**Crystals of space group Immm: density, volume per atom, shear modulus and bulk modulus**

The table below lists the density, volume per atom, shear modulus and bulk modulus of 9 crystals of space group Immm, all of which were calculated with SevenNet-l3i5 in SevenNet.

| crystal | density (g/cm³) | volume per atom (Å³) | shear modulus (GPa) | bulk modulus (GPa) |
|---|---|---|---|---|
| Ti2MoN3 | 6.6 | 9.79 | 76 | 253.31 |
| HfSi3O8 | 5.9 | 9.21 | 130 | 245.55 |
| Hf3Mo2N5 | 11.7 | 11.27 | 66 | 243.74 |
| Hf2TiC3 | 10.3 | 11.83 | 178 | 240.03 |
| Co2Ir | 14.2 | 12.05 | 118 | 224.77 |
| Ti2NbWO8 | 6.0 | 11.60 | 72 | 197.11 |
| NaLi2F3 | 2.6 | 10.10 | 32 | 54.28 |
| Al3GaTe3Se | 5.3 | 24.06 | 30 | 43.33 |
| AlGaIn2Te3Se | 5.9 | 27.88 | 19 | 37.59 |

There is a tendency in the table for a higher bulk modulus to go together with a higher shear modulus, even if not every crystal fits it. When Ti2MoN3 and Hf2TiC3 are compared, the tendency is reversed: Ti2MoN3 has the higher bulk modulus, 253.31 GPa against 240.03 GPa, yet its shear modulus is lower, 76 GPa against 178 GPa. A useful comparison is between Hf3Mo2N5 and Hf2TiC3: their bulk modulus is very similar at 243.74 GPa and 240.03 GPa, while their shear modulus is clearly different at 66 GPa and 178 GPa. If the table is split into the 3 crystals that contain hafnium and the others, the mean shear modulus is 125 GPa for the first group and 58 GPa for the second. Of all the crystals in the table, Hf2TiC3 has the highest shear modulus at 178 GPa, while AlGaIn2Te3Se has the lowest shear modulus at 19 GPa.